**Substitution energy and change in volume per atom of boron-doped crystals that contain nitrogen**

The following table contains calculated values of the substitution energy and change in volume per atom for 10 boron-doped crystals that contain nitrogen. The calculations were carried out in MACE with MACE-MPA-0.

| crystal | crystal structure | defect | substitution energy (eV) | change in volume (%) |
|---|---|---|---|---|
| Zr4C3N | R-3m | B-doped, cell of 32 atoms | 2.942 | 1.23 |
| Zr2HfNbN4 | P-6m2 | B-doped, cell of 32 atoms | 1.951 | 1.07 |
| Ti4CN3 | P4/mmm | B-doped, cell of 32 atoms | 2.588 | 1.21 |
| CaN2 | I4/mmm | B-doped, cell of 24 atoms | 0.259 | 2.23 |
| SiGeN2O | P2_1 | B-doped, cell of 30 atoms | 1.628 | −3.25 |
| Ti2CN | R-3m | B-doped, cell of 28 atoms | 1.122 | 0.78 |
| Y4HfN5 | I4/m | B-doped, cell of 30 atoms | 4.016 | 1.64 |
| TiN | rock salt | B-doped, cell of 32 atoms | 1.918 | 1.22 |
| Ti2N | I4_1/amd | B-doped, cell of 30 atoms | 3.108 | 1.07 |
| TaN | P-62m | B-doped, cell of 36 atoms | 2.201 | 0.48 |

The largest change in volume per atom in the table is found for B-doped CaN2 (2.23 %), the smallest for B-doped SiGeN2O (−3.25 %). In this set of crystals, the change in volume per atom shows no clear dependence on the substitution energy.